## Results for crystals of space group C2 that contain sulfur: Poisson's ratio, lattice parameter c and density

The table below lists the Poisson's ratio, lattice parameter c and density of 13 crystals of space group C2 that contain sulfur, which we calculate with Stillinger-Weber in LAMMPS.

<table>
<tr><th>crystal</th><th>Poisson's ratio</th><th>c (Å)</th><th>density (g/cm³)</th></tr>
<tr><td>Zn6Te2Se3S</td><td>0.3098</td><td>8.19</td><td>5.2</td></tr>
<tr><td>Zn2Cd4TeS5</td><td>0.2644</td><td>8.20</td><td>4.9</td></tr>
<tr><td>Zn4Hg2Te4SeS</td><td>0.3387</td><td>6.00</td><td>6.4</td></tr>
<tr><td>CdHg5Te2Se2S2</td><td>0.3356</td><td>6.09</td><td>7.7</td></tr>
<tr><td>Hg6TeSe3S2</td><td>0.3416</td><td>8.58</td><td>8.1</td></tr>
<tr><td>Cd2HgTeSeS</td><td>0.2962</td><td>6.08</td><td>6.4</td></tr>
<tr><td>Cd6TeS5</td><td>0.2394</td><td>8.40</td><td>5.1</td></tr>
<tr><td>Cd4Hg2Te4SeS</td><td>0.3085</td><td>6.29</td><td>6.5</td></tr>
<tr><td>Zn2Cd4Te4SeS</td><td>0.3019</td><td>6.15</td><td>5.7</td></tr>
<tr><td>Zn4Te2SeS</td><td>0.3235</td><td>9.20</td><td>5.2</td></tr>
<tr><td>Zn6TeSe3S2</td><td>0.3114</td><td>8.03</td><td>5.0</td></tr>
<tr><td>Zn2Cd4Te3S3</td><td>0.2918</td><td>8.56</td><td>5.4</td></tr>
<tr><td>Hg6TeS5</td><td>0.3445</td><td>8.42</td><td>7.8</td></tr>
</table>

- Where the density is higher, the Poisson's ratio is mostly higher too.
- An exception is Cd2HgTeSeS: its density of 6.4 g/cm³ is higher than that of Zn4Te2SeS (5.2 g/cm³), while its Poisson's ratio of 0.2962 is lower than that of Zn4Te2SeS (0.3235).
- Likewise, Zn2Cd4Te3S3 has a higher density than Zn6TeSe3S2 (5.4 g/cm³ versus 5.0 g/cm³) and still has a Poisson's ratio that is lower, with 0.2918 against 0.3114.
- The mean Poisson's ratio is 0.2911 among the 7 crystals that contain cadmium and 0.3282 among the others.
- With 5.1 g/cm³ and 5.0 g/cm³, the density of Cd6TeS5 and Zn6TeSe3S2 is almost equal, while the Poisson's ratio is 0.2394 for Cd6TeS5 and 0.3114 for Zn6TeSe3S2.